## Electron affinity, ionisation energy, surface energy and mean nearest-neighbour distance of films with (100) faces

Each row is one of 12 films with (100) faces, with its electron affinity, ionisation energy, surface energy and mean nearest-neighbour distance as calculated with PBEsol in VASP 6.6.1.

```
crystal          crystal structure    film  electron affinity (eV)  ionisation energy (eV)  surface energy (J/m²)  mean nearest-neighbour distance (Å)
AlInAg2Se4(100)                I-4  15.0 Å                     5.3                    5.77                   0.59                                2.454
Ga2AsN(100)                 Pmn2_1   3.6 Å                     3.6                    5.53                   0.53                                1.991
MgGeO3(100)                   C2/m  16.0 Å                     4.5                    6.63                   0.92                                1.867
ZrO2(100)                 P4_2/nmc  14.3 Å                     2.3                    5.77                   1.23                                2.039
Ga3As2N(100)                  Imm2   7.5 Å                     4.0                    5.25                   0.61                                2.085
PbO2(100)                   rutile  12.5 Å                     7.4                    7.67                   0.83                                2.155
In2CuPS2(100)                I-4m2   4.0 Å                     4.2                    5.06                   0.45                                2.360
Te8S(100)                       C2   3.7 Å                     4.0                    4.97                   0.19                                2.674
Si9C(100)                     Imm2   3.7 Å                     4.5                    5.20                   1.11                                2.090
MgZnHg3Te5(100)               Imm2   4.5 Å                     3.7                    5.21                   0.20                                2.693
ZrHfO4(100)                   Cmmm   6.8 Å                     3.5                    7.43                   0.87                                1.985
GaInSb2(100)                Pmn2_1   8.9 Å                     3.9                    4.80                   0.40                                2.679
```

There's a trend here: go to a higher surface energy and the mean nearest-neighbour distance tends to be smaller. Not every pair fits. With 0.83 J/m², PbO2(100) has a higher surface energy than Ga2AsN(100) (0.53 J/m²), and still its mean nearest-neighbour distance of 2.155 Å is larger than that of Ga2AsN(100), 1.991 Å.